The table holds calculated maximum atomic spin moment, distance to the site's neighbours and change in volume per atom. It covers 12 point defects in crystals that contain cobalt. The calculations used PBEsol in VASP 6.6.1.

```
crystal    crystal structure                                                               defect  max. spin moment of an atom (μB)  mean distance to neighbours (Å)  change in volume (%)
Al3CoPtRu               P4mm                                           Ni-doped, cell of 24 atoms                               0.5                             2.71                  −0.8
Al2CoIr               P4/mmm                                                             6.25% Ga                               0.2                             2.70                   0.1
AlCo2Rh                 Pmmm                                                             12.5% Ag                               1.1                             2.61                   0.8
Co5Ir3                  Fmm2                    8.33% Au, −3.6% biaxial strain in the (100) plane                               1.5                             2.58                   0.8
Fe3CoNi2              P4/mmm                                                               25% Zn                               2.5                             2.53                   1.5
NbCoSn                 I-4m2  Fe-doped, −1.5% biaxial strain in the (001) plane, cell of 24 atoms                               0.6                             2.53                   0.2
Co                       hcp                                                             6.25% Pt                               1.6                             2.51                   3.3
CrAlCo2              Heusler                                           Mn-doped, cell of 32 atoms                               2.8                             2.46                  −0.1
CoNi                  P4/mmm                                                               25% Fe                               2.5                             2.46                   1.0
AlFeCo2              Heusler                                           Cr-doped, cell of 32 atoms                               2.7                             2.44                   0.1
Co2B                  I4/mcm                                            O-doped, cell of 24 atoms                               1.1                             2.18                   1.7
Co5O8                  F-43m                                           Zn-doped, cell of 26 atoms                               2.5                             1.93                   0.9
```

The distance to the site's neighbours is largest for Ni-doped Al3CoPtRu, 2.71 Å, and smallest for Zn-doped Co5O8, 1.93 Å. There is a negative tendency. Where the distance to the site's neighbours is larger, the maximum atomic spin moment is mostly smaller. Compare Fe3CoNi2 with 25% Zn and O-doped Co2B. The distance to the site's neighbours of Fe3CoNi2 with 25% Zn is larger: 2.53 Å against 2.18 Å. But its maximum atomic spin moment is larger: 2.5 μB against 1.1 μB.